We calculated the minimum direct gaps of 8 crystals that contain scandium with LDA, using FLEUR, and collect the results in the table below. The geometries underlying these results were relaxed with PBE in a preceding step. The mean atomic mass is included for reference and is fixed by the formula, independent of the calculations.

| crystal | structure | mean atomic mass (u) | minimum direct gap (eV) |
|---|---|---|---|
| ScAs | zinc blende | 59.94 | 1.479 |
| LuScO3 | P3m1 | 53.58 | 3.808 |
| ScInN2 | R-3m | 46.95 | 2.279 |
| ScGaIn2O6 | P-6m2 | 44.03 | 1.699 |
| ScGaN2 | R-3m | 35.67 | 2.605 |
| ScN | P6_3/mmc | 29.48 | 1.040 |
| ScAlN2 | R-3m | 24.99 | 2.454 |
| LiScO2 | P-6m2 | 20.97 | 2.934 |

Across the crystals listed, the mean atomic mass gives no reliable indication of the minimum direct gap. Among the crystals considered, LuScO3 has the largest minimum direct gap (3.808 eV), whereas ScN has the smallest minimum direct gap (1.040 eV). For the 3 crystals that contain oxygen, we obtain a mean minimum direct gap of 2.814 eV, while the rest average 1.971 eV. The steps down the group in the series ScAlN2 2.454 eV, ScGaN2 2.605 eV, ScInN2 2.279 eV do not produce a uniform change in the minimum direct gap.